For 9 crystals of space group R3m, the table lists minimum direct gap and effective electron mass as calculated at the PBEsol level in FLEUR MaX-R8.1. Before these calculations, I relaxed all structures with r2SCAN.

<table>
<tr><th>crystal</th><th>minimum direct gap (eV)</th><th>electron mass (mₑ)</th></tr>
<tr><td>InAlSb2</td><td>0.310</td><td>0.03</td></tr>
<tr><td>AlGaSbAs</td><td>0.349</td><td>0.07</td></tr>
<tr><td>GeSnTeS</td><td>0.441</td><td>0.30</td></tr>
<tr><td>GePbTeS</td><td>0.726</td><td>0.20</td></tr>
<tr><td>Ga3In2P5</td><td>0.742</td><td>0.09</td></tr>
<tr><td>ZrSiC2</td><td>0.984</td><td>0.50</td></tr>
<tr><td>AlGaAsP</td><td>1.178</td><td>0.12</td></tr>
<tr><td>KNbO3</td><td>3.174</td><td>0.75</td></tr>
<tr><td>NaNbO3</td><td>3.356</td><td>0.75</td></tr>
</table>

Mean effective electron mass: 0.07 mₑ for the 3 crystals that contain aluminium, 0.43 mₑ for the rest. Where the minimum direct gap is larger, the effective electron mass tends to be larger too. The tendency does not hold for Ga3In2P5 and GeSnTeS. Although Ga3In2P5 has the larger minimum direct gap, 0.742 eV compared with 0.441 eV, its effective electron mass of 0.09 mₑ is smaller than the 0.30 mₑ of GeSnTeS.